The Grüneisen parameter and linear thermal expansion coefficient at 300 K shown here for 17 crystals of space group P4/mmm are calculated values. VASP was used, with PBEsol as the method.

```
crystal	Grüneisen parameter at 300 K	linear thermal expansion at 300 K (×10⁻⁶/K)
TiNbH4	1.1	5
HfTiH4	1.2	6
TaPt	2.3	7
TiRu6Mo	2.5	8
TaAu	2.4	9
LuTiN2	2.4	10
La2TeS	2.0	13
ZnNiCu2	2.0	14
SrCa2BiN	1.4	14
Sc2SeS	2.0	14
AgAu	2.7	15
Mg4SiSn	1.4	15
SrCaTe2	1.5	16
Cd3SnS4	2.2	19
Sr2TeS	1.9	19
RbCu4S3	2.0	29
K2BrCl	1.7	40
```

Among the listed crystals, the Grüneisen parameter is largest for AgAu, at 2.7, and smallest for TiNbH4, at 1.1. When the Grüneisen parameter and the linear thermal expansion coefficient at 300 K are compared across the table, no consistent relation is found.